Band gap and effective hole mass computed for crystals of space group C2/m

For 6 crystals of space group C2/m, the table gives the band gap and effective hole mass as calculated in SIESTA at the vdW-DF-cx level. All structures had been relaxed beforehand with r2SCAN. Mean atomic masses need no calculation of the kind above. They are read off the chemical formula.

```
crystal  band gap (eV)  mean atomic mass (u)  hole mass (mₑ)
InCu7O4            0.4                    52           1.387
V2ZnO6             2.3                    29           1.242
NaCu7O4            0.8                    44           1.040
Cu7AgO4            0.5                    51           0.784
LiCu7O4            0.9                    43           0.470
TlCu7O4            0.7                    59           0.451
```

- The band gap ranges from 0.4 eV for InCu7O4 to 2.3 eV for V2ZnO6.
- There is a tendency for the band gap to be smaller when the mean atomic mass is higher.
- TlCu7O4 and InCu7O4 go against this tendency. TlCu7O4 has the higher mean atomic mass (59 u against 52 u), yet its band gap is larger: 0.7 eV against 0.4 eV.